Here are 12 crystals of space group P3m1 that contain carbon, each with its minimum optical phonon frequency, density, mean nearest-neighbour distance and maximum zone-centre phonon frequency without LO shift as calculated by PET-OMAD-S. The calculations were run in UPET 0.3.1.

```json
[
  {"crystal": "TiTaC", "min. optical phonon at Γ (cm⁻¹)": 202.99, "density (g/cm³)": 10.109, "mean nearest-neighbour distance (Å)": 2.1323, "max. phonon at Γ, no LO shift (cm⁻¹)": 649.3},
  {"crystal": "Ti2VCN2", "min. optical phonon at Γ (cm⁻¹)": 169.22, "density (g/cm³)": 5.648, "mean nearest-neighbour distance (Å)": 2.0717, "max. phonon at Γ, no LO shift (cm⁻¹)": 670.9},
  {"crystal": "Zr2VCN2", "min. optical phonon at Γ (cm⁻¹)": 144.26, "density (g/cm³)": 6.967, "mean nearest-neighbour distance (Å)": 2.1821, "max. phonon at Γ, no LO shift (cm⁻¹)": 629.9},
  {"crystal": "Si3GeC4", "min. optical phonon at Γ (cm⁻¹)": 143.67, "density (g/cm³)": 3.965, "mean nearest-neighbour distance (Å)": 1.8964, "max. phonon at Γ, no LO shift (cm⁻¹)": 881.2},
  {"crystal": "HfWCN", "min. optical phonon at Γ (cm⁻¹)": 124.17, "density (g/cm³)": 14.592, "mean nearest-neighbour distance (Å)": 2.2050, "max. phonon at Γ, no LO shift (cm⁻¹)": 722.6},
  {"crystal": "Hf2VCN2", "min. optical phonon at Γ (cm⁻¹)": 105.29, "density (g/cm³)": 11.650, "mean nearest-neighbour distance (Å)": 2.1637, "max. phonon at Γ, no LO shift (cm⁻¹)": 642.4},
  {"crystal": "Ga2CS", "min. optical phonon at Γ (cm⁻¹)": 104.33, "density (g/cm³)": 4.819, "mean nearest-neighbour distance (Å)": 2.0658, "max. phonon at Γ, no LO shift (cm⁻¹)": 615.3},
  {"crystal": "TaV5CN5", "min. optical phonon at Γ (cm⁻¹)": 92.22, "density (g/cm³)": 8.063, "mean nearest-neighbour distance (Å)": 2.0387, "max. phonon at Γ, no LO shift (cm⁻¹)": 708.6},
  {"crystal": "HfV2SiC4", "min. optical phonon at Γ (cm⁻¹)": 85.99, "density (g/cm³)": 6.242, "mean nearest-neighbour distance (Å)": 1.9445, "max. phonon at Γ, no LO shift (cm⁻¹)": 773.6},
  {"crystal": "Si4Ge2SnC3", "min. optical phonon at Γ (cm⁻¹)": 59.42, "density (g/cm³)": 4.495, "mean nearest-neighbour distance (Å)": 2.0095, "max. phonon at Γ, no LO shift (cm⁻¹)": 763.9},
  {"crystal": "Zr3Hf3Al6C10", "min. optical phonon at Γ (cm⁻¹)": 47.40, "density (g/cm³)": 6.933, "mean nearest-neighbour distance (Å)": 2.1309, "max. phonon at Γ, no LO shift (cm⁻¹)": 804.3},
  {"crystal": "ZrSi5Ge3C3", "min. optical phonon at Γ (cm⁻¹)": -33.34, "density (g/cm³)": 4.168, "mean nearest-neighbour distance (Å)": 2.0637, "max. phonon at Γ, no LO shift (cm⁻¹)": 756.2}
]
```

As a rule of thumb, the density follows the mean nearest-neighbour distance here. A crystal whose mean nearest-neighbour distance is larger mostly has a density that is higher. The tendency does not hold everywhere. Compared with TaV5CN5, Ti2VCN2 has a larger mean nearest-neighbour distance (2.0717 Å against 2.0387 Å) but a lower density (5.648 g/cm³ against 8.063 g/cm³). The highest density belongs to HfWCN (14.592 g/cm³), while Si3GeC4 has the lowest (3.965 g/cm³). Phonon frequencies are normally positive. When the table shows a negative one, it stands for an imaginary frequency, a sign that the crystal is not stable as built here.